Calculated density of states near the Fermi level, volume per atom and formation energy for crystals of space group Pmm2

This table gives calculated density of states near the Fermi level, volume per atom and formation energy for 9 crystals of space group Pmm2. All values come from r2SCAN calculations that we run in VASP.

| crystal | DOS within 0.2 eV of the Fermi level (states/eV per atom) | volume per atom (Å³) | formation energy (eV/atom) |
|---|---|---|---|
| AlCu6Bi | 0.27 | 14.0 | 0.051 |
| GeSiC2 | 0.26 | 11.6 | 0.699 |
| In4SbAs2N | 0.10 | 26.1 | -0.101 |
| Au5PdSn2 | 0.27 | 18.5 | -0.097 |
| MgNiPI | 0.81 | 24.3 | -0.318 |
| Ag3Sb | 0.27 | 19.7 | 0.108 |
| SiSnC2 | 0.29 | 15.8 | 0.754 |
| Ag5PdSn2 | 0.28 | 18.3 | -0.070 |
| Cu5PdSn2 | 0.29 | 14.4 | -0.080 |

The formation energy does not follow the density of states near the Fermi level in any clear way here. Here only one element changes, each time to the one below it in the same group, and the density of states near the Fermi level drops every time (Cu5PdSn2 0.29 states/eV per atom, Ag5PdSn2 0.28 states/eV per atom, Au5PdSn2 0.27 states/eV per atom). At 0.81 states/eV per atom, the density of states near the Fermi level of MgNiPI is the highest density of states near the Fermi level in the table. The lowest density of states near the Fermi level belongs to In4SbAs2N, with 0.10 states/eV per atom.